This table holds calculated mean nearest-neighbour distance and surface energy for 18 films with (111) faces. The calculations used PET-OMat-S as implemented in UPET.

| crystal | crystal structure | film | mean nearest-neighbour distance (Å) | surface energy (J/m²) |
|---|---|---|---|---|
| Be2B(111) | antifluorite | 10.6 Å | 1.95 | 1.5 |
| CoSi2(111) | fluorite | 15.4 Å | 2.31 | 1.3 |
| Fe(111) | fcc | 5.9 Å | 2.44 | 2.5 |
| Co(111) | fcc | 18.3 Å | 2.46 | 2.1 |
| Ni(111) | fcc | 12.0 Å | 2.46 | 2.0 |
| MnNi3(111) | Cu3Au type | 8.1 Å | 2.49 | 2.1 |
| Ti2Ni(111) | antifluorite | 13.3 Å | 2.50 | 1.3 |
| Al2Pt(111) | antifluorite | 10.2 Å | 2.54 | 1.1 |
| LiZn(111) | Fd-3m | 10.5 Å | 2.60 | 1.2 |
| TiPt3(111) | Cu3Au type | 4.5 Å | 2.60 | 1.5 |
| Au(111) | bcc | 3.7 Å | 2.73 | 1.0 |
| ZnPt3(111) | Cu3Au type | 6.8 Å | 2.74 | 1.4 |
| Pd(111) | fcc | 13.4 Å | 2.78 | 1.3 |
| Ti3Ag(111) | Cu3Au type | 7.1 Å | 2.84 | 1.6 |
| AgSn2(111) | fluorite | 15.7 Å | 2.91 | 0.3 |
| Ag(111) | fcc | 16.8 Å | 2.93 | 0.7 |
| Ba2Si(111) | antifluorite | 18.5 Å | 3.49 | 0.3 |
| Ba(111) | fcc | 7.1 Å | 4.38 | 0.2 |

In most cases, the surface energy is lower where the mean nearest-neighbour distance is larger. Ti3Ag(111) has a larger mean nearest-neighbour distance than Al2Pt(111) (2.84 Å against 2.54 Å). Its surface energy is nevertheless higher: 1.6 J/m² against 1.1 J/m².